## Calculated volume per atom and formation energy for crystals of space group R-3

The table below lists 12 crystals of space group R-3 with their volume per atom and formation energy. All of these values come from SevenNet-0 calculations run in SevenNet 0.13.0.

| crystal | volume per atom (Å³) | formation energy (eV/atom) |
|---|---|---|
| Mg2TiSiO6 | 9.828 | -2.820 |
| MgTiO3 | 10.548 | -2.999 |
| BePdF6 | 11.042 | -1.836 |
| Ba2MgB6O12 | 12.024 | -2.712 |
| LaAlO3 | 12.735 | -3.105 |
| NaNbO3 | 13.502 | -2.452 |
| Sr2ScBiO6 | 14.388 | -2.464 |
| Ba2TaBiO6 | 16.250 | -2.591 |
| NbGa10Mo | 16.498 | -0.161 |
| KAuC2N2 | 24.304 | -0.176 |
| Th3Au4 | 25.059 | -0.699 |
| CaMg3Te8 | 31.426 | -0.676 |

If you scan the volume per atom column, the top value belongs to CaMg3Te8 with 31.426 Å³ and the bottom value to Mg2TiSiO6 with 9.828 Å³. As a rough pattern, crystals with a larger volume per atom also tend to have a higher formation energy, though not every pair follows it. Not every pair fits. For Ba2TaBiO6 the volume per atom is 16.250 Å³ and for BePdF6 it is 11.042 Å³, so Ba2TaBiO6 is ahead there. Its formation energy, however, is lower: -2.591 eV/atom for Ba2TaBiO6, -1.836 eV/atom for BePdF6.